For 11 crystals of three elements, the density of states near the Fermi level and density of states at the Fermi level were calculated in VASP with PBE. The results are tabulated here. All structures had been relaxed with PBEsol prior to the calculations. Unlike the other columns, the mean atomic mass follows directly from the formula.

| crystal | DOS within 0.2 eV of the Fermi level (states/eV per atom) | DOS at the Fermi level (states/eV per atom) | mean atomic mass (u) |
|---|---|---|---|
| TaNbN2 (P-6m2) | 0.07 | 0.191 | 75.5 |
| Pt2SiGe (P2_1/m) | 0.25 | 0.237 | 122.7 |
| Ni2SiGe (Pmc2_1) | 0.28 | 0.281 | 54.5 |
| TaSiC2 (P6_3mc) | 0.34 | 0.351 | 58.3 |
| Ni2AsP (C2/m) | 0.44 | 0.434 | 55.8 |
| TaCrC2 (R-3m) | 0.49 | 0.441 | 64.2 |
| LaCo2B2 (I4/mmm) | 0.43 | 0.445 | 55.7 |
| ZrCo2Si2 (I4/mmm) | 0.50 | 0.475 | 53.1 |
| LaCo2As2 (I4/mmm) | 0.54 | 0.493 | 81.3 |
| NbSiC2 (R3m) | 0.45 | 0.500 | 36.3 |
| LaCo2P2 (I4/mmm) | 0.72 | 0.738 | 63.7 |

Of all entries, LaCo2P2 shows the highest density of states at the Fermi level (0.738 states/eV per atom) and TaNbN2 the lowest density of states at the Fermi level (0.191 states/eV per atom). A higher density of states near the Fermi level mostly goes with a higher density of states at the Fermi level in this table. Compare ZrCo2Si2 and NbSiC2: density of states near the Fermi level 0.50 states/eV per atom against 0.45 states/eV per atom, density of states at the Fermi level 0.475 states/eV per atom against 0.500 states/eV per atom. Despite the higher density of states near the Fermi level, ZrCo2Si2 has the lower density of states at the Fermi level. Of the listed crystals, 3 contain lanthanum. Their mean density of states at the Fermi level is 0.559 states/eV per atom, against 0.364 states/eV per atom for the remainder.